# Elastic constant C11 and formation energy of crystals that contain zirconium

For 8 crystals that contain zirconium the calculated elastic constant C11 and formation energy are given below. The calculations used SevenNet-l3i5+D3(BJ) and were run in SevenNet 0.13.0.

```
crystal     structure  C11 (GPa)  formation energy (eV/atom)
ZrO2         P4_2/nmc      338.5                     -3.3781
ZrPbBr6          P312       18.4                     -1.4270
ZrHfPb2O6         R3m      228.5                     -2.5590
ScZr2TaO8         I-4      334.1                     -3.2697
ZrHfSiGeO8        I-4      378.1                     -2.8921
Zr2SeS3          P3m1      109.7                     -1.5441
Ba2ZrPbO6      P4/mmm      255.0                     -2.5567
ScZrTiTaO8        I-4      350.2                     -3.1588
```

In most pairs of crystals, the one with the higher formation energy has the lower elastic constant C11. For ZrHfSiGeO8 and ZrO2 the order is different: ZrHfSiGeO8 has the higher formation energy (-2.8921 eV/atom versus -3.3781 eV/atom), while its elastic constant C11 (378.1 GPa) is higher than that of ZrO2 (338.5 GPa). Of all entries, ZrHfSiGeO8 shows the highest elastic constant C11 (378.1 GPa) and ZrPbBr6 the lowest (18.4 GPa). The 3 crystals that contain lead have a mean elastic constant C11 of 167.3 GPa, the others one of 302.1 GPa.

Some of these crystals exist only on paper, and calculations of this kind cannot show whether all of them can be made.